The following table gives calculated values of surface energy and work function for 12 films that contain indium. All calculations used PBE and were run in VASP.

```
crystal	crystal structure	film	surface energy (J/m²)	work function (eV)
InHg3(100)	Pmmn	5.7 Å	0.180	3.90
In4Ni(110)	Ccce	8.3 Å	0.527	3.92
InBi(110)	zinc blende	12.1 Å	0.259	4.11
In3Ag5(11-20)	P-3m1	6.2 Å	0.488	4.04
InSn(10-10)	NiAs type	4.0 Å	0.381	4.07
YScIn2N4(010)	C2/m	5.0 Å	2.003	3.80
La2InNi2(101)	P4/mbm	3.5 Å	1.002	2.54
InAs(001)	rock salt	14.4 Å	0.304	4.57
Sc5InN6(100)	C2/m	4.8 Å	2.897	3.48
ScInN2(110)	P4/mmm	11.5 Å	0.861	3.88
InBBiAs(11-20)	R3m	6.2 Å	0.400	4.56
AlIn2P3(10-10)	P-3m1	13.2 Å	0.462	4.50
```

A larger work function mostly goes with a lower surface energy in this table. Compare AlIn2P3(10-10) and InHg3(100): the work function is 4.50 eV for AlIn2P3(10-10) and 3.90 eV for InHg3(100), so AlIn2P3(10-10) has the larger work function. Its surface energy, however, is higher: 0.462 J/m² against 0.180 J/m². The work function is largest for InAs(001) and smallest for La2InNi2(101), at 4.57 eV and 2.54 eV respectively.